# Formation energy, minimum direct gap and effective hole mass across crystals that contain cadmium

For 8 crystals that contain cadmium I calculated the formation energy, minimum direct gap and effective hole mass with PBE+D3(BJ), using Quantum ESPRESSO, and collected the results in the table below. Only the mean atomic mass is not a result of the calculations, since it is just the formula weight divided by the number of atoms.

<table>
<tr><th>crystal</th><th>formation energy (eV/atom)</th><th>minimum direct gap (eV)</th><th>hole mass (mₑ)</th><th>mean atomic mass (u)</th></tr>
<tr><td>MgCd2SnO4 (Amm2)</td><td>-1.3861</td><td>0.63</td><td>0.65</td><td>54</td></tr>
<tr><td>Ba3CdF8 (Pm-3m)</td><td>-3.4539</td><td>4.74</td><td>3.26</td><td>56</td></tr>
<tr><td>Cd2SbPS6 (Cm)</td><td>-0.3822</td><td>1.48</td><td>0.77</td><td>57</td></tr>
<tr><td>ZnCdBr2Cl2 (Cm)</td><td>-1.1265</td><td>3.29</td><td>1.13</td><td>68</td></tr>
<tr><td>Cd2HgCl6 (C2/m)</td><td>-1.0208</td><td>2.69</td><td>1.58</td><td>71</td></tr>
<tr><td>Cd6SeS5 (P3m1)</td><td>-0.6547</td><td>0.74</td><td>0.35</td><td>76</td></tr>
<tr><td>CdHgI2Br2 (Pmm2)</td><td>-0.7536</td><td>1.40</td><td>0.65</td><td>121</td></tr>
<tr><td>CdHgI4 (P-4m2)</td><td>-0.6998</td><td>1.43</td><td>0.55</td><td>137</td></tr>
</table>

In this set, Ba3CdF8 has the largest effective hole mass, 3.26 mₑ, and Cd6SeS5 the smallest, 0.35 mₑ. Minimum direct gap and effective hole mass broadly move in the same direction in this set: a larger minimum direct gap tends to come with a larger effective hole mass. CdHgI4 and MgCd2SnO4 go against the trend. The minimum direct gap is larger for CdHgI4 (1.43 eV versus 0.63 eV), but the effective hole mass of CdHgI4 (0.55 mₑ) is smaller than that of MgCd2SnO4 (0.65 mₑ).